Volume per atom and density of crystals of the WC type

Below are 12 crystals of the WC type. The columns give their volume per atom and density. These values come from LDA calculations in VASP. Unlike the other values, the mean atomic mass is not computed. It comes from the formula alone.

| crystal | volume per atom (Å³) | mean atomic mass (u) | density (g/cm³) |
|---|---|---|---|
| TiO | 9.18 | 31.9 | 5.78 |
| TiS | 13.99 | 40.0 | 4.74 |
| CoS | 11.85 | 45.5 | 6.38 |
| YSc | 26.26 | 66.9 | 4.23 |
| GaAs | 18.86 | 72.3 | 6.37 |
| RuMo | 14.10 | 98.5 | 11.60 |
| RhMo | 14.10 | 99.4 | 11.71 |
| RhTc | 13.42 | 100.0 | 12.37 |
| PbS | 25.01 | 119.6 | 7.94 |
| IrTc | 13.77 | 144.6 | 17.44 |
| CdAu | 17.75 | 154.7 | 14.47 |
| LaBi | 19.39 | 173.9 | 14.90 |

The highest density belongs to IrTc, with 17.44 g/cm³. The lowest belongs to YSc, with 4.23 g/cm³. The mean atomic mass mostly grows with the density. A few crystals may break this pattern. TiO and YSc go against this tendency. TiO has the higher density, 5.78 g/cm³ against 4.23 g/cm³. Yet its mean atomic mass is lower, 31.9 u against 66.9 u. The heavier atoms of YSc would raise its density. The larger volume per atom lowers it more. That volume is 26.26 Å³, compared with 9.18 Å³ for TiO. Since density is mean atomic mass over volume per atom, YSc ends up less dense than TiO. Split the table by whether the crystals contain sulfur. The 3 that do have a mean density of 6.35 g/cm³. The rest have 10.99 g/cm³. Densities from LDA are usually slightly too high. The reason is that its volumes are slightly smaller than measured.